**Minimum direct gap, electron affinity and surface energy of films that contain zinc**

Here we turn to 12 films that contain zinc, whose minimum direct gap, electron affinity and surface energy were calculated with PBE. All calculations were made in VASP 6.6.1, and the table below sets out the results.

| crystal | crystal structure | film | minimum direct gap (eV) | electron affinity (eV) | surface energy (J/m²) |
|---|---|---|---|---|---|
| ZnHg2Te2Se(100) | I-4m2 | 9.0 Å | 0.7 | 4.433 | 0.14 |
| Mg3Zn2O5(001) | Immm | 22.7 Å | 1.3 | 4.444 | 1.46 |
| Zn5TeS4(100) | I-4m2 | 6.0 Å | 1.3 | 3.702 | 0.37 |
| ZnAlInS4(11-20) | R3m | 7.9 Å | 1.5 | 4.358 | 0.31 |
| MgZn2O3(11-20) | P3m1 | 9.8 Å | 1.6 | 4.048 | 1.02 |
| ZnCdHgSe3(11-20) | P3m1 | 4.3 Å | 1.7 | 3.986 | 0.15 |
| Zn3CdSe2S2(11-20) | P3m1 | 10.0 Å | 1.7 | 4.028 | 0.22 |
| MgZn2Te3(11-20) | P3m1 | 8.9 Å | 1.9 | 3.495 | 0.25 |
| ZnCdSe2(11-20) | R3m | 4.2 Å | 2.1 | 3.728 | 0.20 |
| Zn4CdSe5(100) | I-4m2 | 4.1 Å | 2.1 | 3.581 | 0.23 |
| MgZnSe2(11-20) | P3m1 | 10.4 Å | 2.2 | 3.742 | 0.34 |
| MgZnTe2(11-20) | P3m1 | 4.5 Å | 2.8 | 3.050 | 0.20 |

Crystals with a larger minimum direct gap tend to have a smaller electron affinity, though the rule is not without exceptions. The tendency does not hold for Zn3CdSe2S2(11-20) and Zn5TeS4(100). Here the crystal with the larger minimum direct gap, Zn3CdSe2S2(11-20) (1.7 eV against 1.3 eV), has the larger electron affinity: 4.028 eV against 3.702 eV. The largest electron affinity in the table belongs to Mg3Zn2O5(001) (4.444 eV), the smallest to MgZnTe2(11-20) (3.050 eV).